For 7 crystals of three elements, the elastic constant C12, minimum optical phonon frequency, maximum zone-centre phonon frequency without LO shift and elastic constant C11 were calculated with LDA, using the unnamed plane-wave code, and the results are collected in the following table.

| crystal | structure | C12 (GPa) | min. optical phonon at Γ (cm⁻¹) | max. phonon at Γ, no LO shift (cm⁻¹) | C11 (GPa) |
|---|---|---|---|---|---|
| Cs2PdC2 | P-3m1 | 22.66 | 27 | 1861.7 | 39 |
| Nb4GeC3 | P-43m | 147.30 | 114 | 652.6 | 232 |
| Ba3HfO5 | I4/mcm | 34.78 | −101 | 766.9 | 123 |
| NiRuSi | half-Heusler | 219.31 | 227 | 296.1 | 237 |
| Mn3Ge2Pb | P6/mmm | 95.51 | 80 | 322.8 | 275 |
| Hf4CN2 | I4/mmm | 164.65 | 130 | 666.5 | 458 |
| TaGeC2 | P6_3mc | 111.85 | 49 | 652.7 | 357 |

A tendency can be seen in the table: where the elastic constant C12 is higher, the minimum optical phonon frequency is usually higher too. If Ba3HfO5 is compared with Cs2PdC2, the tendency is seen to be reversed. The elastic constant C12 of Ba3HfO5 (34.78 GPa) is higher than that of Cs2PdC2 (22.66 GPa), whereas its minimum optical phonon frequency (−101 cm⁻¹) is lower than that of Cs2PdC2 (27 cm⁻¹). Of the crystals listed, NiRuSi has the highest elastic constant C12 (219.31 GPa), while Cs2PdC2 has the lowest elastic constant C12 (22.66 GPa). In the table, imaginary phonon frequencies are written as negative numbers. A negative entry therefore indicates that the structure is not stable in this form.